Table of calculated net spin moment per atom and formation energy for crystals of space group Cmmm that contain tin

The table below lists the net spin moment per atom and formation energy of 6 crystals of space group Cmmm that contain tin, calculated with PBE in VASP. The mean atomic mass requires no calculation of the crystal, as it is fixed by the chemical formula.

| crystal | mean atomic mass (u) | net moment per atom (μB) | formation energy (eV/atom) |
|---|---|---|---|
| VCu6Sn6 | 88.0 | 0.00 | 0.13 |
| Y3Co2Ge2Sn5 | 93.6 | 0.00 | −0.49 |
| Sc3Mn2Sn7 | 89.6 | 0.34 | −0.10 |
| LuCrSn4 | 117.0 | 0.53 | −0.12 |
| Lu3MnFe2Sn6 | 117.0 | 0.55 | −0.29 |
| La2MnSn4 | 115.4 | 0.55 | −0.33 |

The mean net spin moment per atom is 0.48 μB for the 3 crystals that contain manganese and 0.18 μB for all other crystals in the table. In general, the mean atomic mass is higher where the net spin moment per atom is larger, with some exceptions. The tendency does not hold for La2MnSn4 and LuCrSn4: with 0.55 μB the net spin moment per atom of La2MnSn4 is larger than the 0.53 μB of LuCrSn4, while the mean atomic mass of La2MnSn4, 115.4 u, is lower than that of LuCrSn4, 117.0 u.